# Data on formation energy, volume per atom and maximum atomic spin moment for crystals of space group Pnnm that contain oxygen

Calculations with PBE+U in VASP give the formation energy, volume per atom and maximum atomic spin moment of 10 crystals of space group Pnnm that contain oxygen, collected in the table.

| crystal | formation energy (eV/atom) | volume per atom (Å³) | max. spin moment of an atom (μB) |
|---|---|---|---|
| K3ScCo2O6 | -2.02 | 17.4 | 2.86 |
| Rb3GdB2O6 | -2.77 | 16.5 | 6.84 |
| MnHg4B2O6 | -1.48 | 16.2 | 4.62 |
| K3MnB2O6 | -2.37 | 16.0 | 3.82 |
| K2Fe6O7 | -1.48 | 14.3 | 3.69 |
| Cs2Ni6O7 | -1.08 | 13.8 | 1.77 |
| Na2LiVO3 | -1.95 | 13.5 | 1.75 |
| Al2Ni3O6 | -2.05 | 10.9 | 1.79 |
| Mn3B2O6 | -2.43 | 10.8 | 4.64 |
| MnCo2B2O6 | -2.12 | 10.0 | 4.62 |

No consistent trend connects the volume per atom with the maximum atomic spin moment here. The volume per atom spans from 10.0 Å³ for MnCo2B2O6 to 17.4 Å³ for K3ScCo2O6.

Al2Ni3O6 and Mn3B2O6 have nearly the same volume per atom (10.9 Å³ and 10.8 Å³) but clearly different maximum atomic spin moments (1.79 μB and 4.64 μB). A mean volume per atom of 15.9 Å³ is found for the 3 crystals that contain potassium, against 13.1 Å³ for all others.